Calculations with MEAM in LAMMPS provided the lattice parameters a of 6 crystals of space group P4/mmm that contain aluminium, which are summarized in the table below. Unlike the other columns, the mean atomic mass is taken from the formula and not from the calculations.

```
crystal,mean atomic mass (u),a (Å)
Al3Co,35.0,2.7685
TiAl,37.4,2.8414
AlNi,42.8,2.8770
Al2CoNi,42.9,2.9381
Al5CoNi4,42.9,2.9385
Al4CoNi3,42.9,2.9407
```

The lattice parameter a and the mean atomic mass tend to rise together: a larger lattice parameter a usually comes with a higher mean atomic mass. Among these crystals, Al4CoNi3 has the largest lattice parameter a (2.9407 Å), while Al3Co has the smallest (2.7685 Å).